For 14 silicon-doped crystals, the table reports the distance to the site's neighbours and substitution energy. These are calculated values: VASP 6.6.1 was used with PBEsol throughout.

```
crystal	crystal structure	defect	mean distance to neighbours (Å)	substitution energy (eV)
MoPO5	P4/n	Si-doped, cell of 28 atoms	1.62	-1.5
NbPO5	P4/nmm	Si-doped, cell of 28 atoms	1.62	1.0
ZrHf3O8	I-42m	Si-doped, cell of 24 atoms	1.69	2.9
Al2CS	P3m1	Si-doped, cell of 36 atoms	1.79	2.2
ZnCu2GeS4	I-4	Si-doped, cell of 32 atoms	2.16	-0.8
Ga3InP4	R3m	Si-doped, +3% biaxial strain in the (0001) plane, cell of 32 atoms	2.34	1.1
InAlN2	P3m1	Si-doped, cell of 36 atoms	2.39	4.7
Al2Ga3SbAs4	R3m	Si-doped, cell of 30 atoms	2.40	1.2
AlGaIn2As4	R3m	Si-doped, cell of 32 atoms	2.45	1.1
Al4Sb3P	Pmm2	Si-doped, +2% biaxial strain in the (001) plane, cell of 32 atoms	2.48	1.6
TaCd2SbAs4	Pmm2	Si-doped, cell of 32 atoms	2.58	0.5
TiNbAl2Ru4	P4/mmm	Si-doped, cell of 32 atoms	2.59	-0.6
Al7Ga	Cmmm	Si-doped, cell of 32 atoms	2.82	0.3
YAl3	P6_3/mmc	Si-doped, cell of 24 atoms	2.98	-0.2
```

There is no clear connection between the substitution energy and the distance to the site's neighbours among these crystals. The 3 crystals that contain oxygen have a mean distance to the site's neighbours of 1.64 Å, and the others one of 2.45 Å. For all defects, the charge is zero and the energy is based on exchanging atoms with the pure elements.